For 6 point defects in crystals that contain aluminium, the distance to the site's neighbours and change in volume per atom were calculated with SevenNet-0 in SevenNet and collected in the table below.

```
crystal	crystal structure	defect	mean distance to neighbours (Å)	change in volume (%)
HfTaAlC	P-3m1	N-doped, cell of 32 atoms	2.203	-0.395
Al3AsPN	P3m1	Se-doped, cell of 48 atoms	2.530	0.200
Al2Cu	I4/mcm	25% Pt	2.600	3.071
AlFe3	Fm-3m	25% Sn	2.644	4.892
Zn3Al2Se6	R3	Sn-doped, cell of 44 atoms	2.659	1.062
ScAl2As3	P-6m2	25% Pb	3.247	8.433
```

Crystals with a larger distance to the site's neighbours tended to have a larger change in volume per atom as well. An exception was Sn-doped Zn3Al2Se6: its distance to the site's neighbours of 2.659 Å was larger than the 2.600 Å of Al2Cu with 25% Pt, yet its change in volume per atom, 1.062 %, was smaller than that of Al2Cu with 25% Pt, 3.071 %. The largest change in volume per atom was calculated for ScAl2As3 with 25% Pb, at 8.433 %, and the smallest change in volume per atom for N-doped HfTaAlC, at −0.395 %.